Each row of the table is one of 12 crystals of three elements, and the columns give the minimum direct gap and mean nearest-neighbour distance. These values were obtained by calculation with rVV10 in Quantum ESPRESSO 7.5.

```
crystal                minimum direct gap (eV)  mean nearest-neighbour distance (Å)
Ge3SnI8 (R-3m)                             1.7                                3.070
TiCoSb (half-Heusler)                      1.7                                2.566
MoTeS (R3m)                                1.3                                2.563
MgZnCl4 (P2/m)                             3.9                                2.507
LiZnP (half-Heusler)                       1.3                                2.503
HfPtS4 (P2/m)                              0.9                                2.482
LiZnN (half-Heusler)                       0.4                                2.143
HfSnO4 (Cmmm)                              2.0                                2.102
GaCuO2 (P6_3/mmc)                          1.4                                1.918
ZnWO4 (P2/c)                               2.8                                1.898
ZnWO4 (I4_1/a)                             2.1                                1.871
HSeC2 (C2/c)                               0.9                                1.376
```

For minimum direct gap, the table runs from 0.4 eV for LiZnN up to 3.9 eV for MgZnCl4. Plotting mean nearest-neighbour distance against minimum direct gap for these crystals would give no clear trend.